**Crystals that contain rubidium: maximum zone-centre phonon frequency without LO shift and basal-plane lattice thermal conductivity at 300 K**

This table gives maximum zone-centre phonon frequency without LO shift and basal-plane lattice thermal conductivity at 300 K for 20 crystals that contain rubidium. They were computed in VASP 6.6.1 at the PBEsol level.

| crystal | max. phonon at Γ, no LO shift (cm⁻¹) | basal-plane lattice thermal conductivity at 300 K (W/(m K)) |
|---|---|---|
| RbBiS2 (R-3m) | 249.70 | 2.0 |
| RbLuSe2 (R-3m) | 173.59 | 3.4 |
| RbTlO2 (R-3m) | 411.28 | 4.6 |
| RbLiSe (P4/nmm) | 357.61 | 2.4 |
| RbCaSb (P4/nmm) | 196.84 | 1.5 |
| RbInTe2 (I4/mcm) | 183.03 | 0.7 |
| RbScO2 (R-3m) | 512.30 | 8.5 |
| RbLaO2 (R-3m) | 410.88 | 5.5 |
| RbBe2BO3F2 (R32) | 1290.72 | 4.6 |
| RbBiSe2 (R-3m) | 155.42 | 1.8 |
| RbLuS2 (R-3m) | 279.86 | 5.5 |
| RbSnAs (P6_3mc) | 210.57 | 2.2 |
| RbScS2 (R-3m) | 325.67 | 4.9 |
| RbCaAs (P4/nmm) | 222.29 | 1.8 |
| RbLuTe2 (R-3m) | 145.08 | 2.4 |
| RbLaSe2 (R-3m) | 163.61 | 2.9 |
| RbNaS (P4/nmm) | 221.25 | 1.6 |
| RbYS2 (R-3m) | 268.59 | 4.7 |
| RbLaS2 (R-3m) | 238.94 | 3.6 |
| RbAlC2O6 (R-3) | 1439.38 | 5.0 |

Of all entries, RbScO2 has the highest basal-plane lattice thermal conductivity at 300 K (8.5 W/(m K)) and RbInTe2 the lowest (0.7 W/(m K)). Across the table, the basal-plane lattice thermal conductivity at 300 K tends to be higher in crystals whose maximum zone-centre phonon frequency without LO shift is higher. Compare RbCaAs and RbLaSe2: the maximum zone-centre phonon frequency without LO shift is 222.29 cm⁻¹ for RbCaAs and 163.61 cm⁻¹ for RbLaSe2, while the basal-plane lattice thermal conductivity at 300 K is 1.8 W/(m K) and 2.9 W/(m K). So the crystal with the higher maximum zone-centre phonon frequency without LO shift here has the lower basal-plane lattice thermal conductivity at 300 K. Averaged over the 5 crystals that contain oxygen, the basal-plane lattice thermal conductivity at 300 K is 5.6 W/(m K). For the rest it is 2.8 W/(m K). The basal-plane lattice thermal conductivity at 300 K decreases steadily in the series RbLuS2 5.5 W/(m K), RbLuSe2 3.4 W/(m K), RbLuTe2 2.4 W/(m K).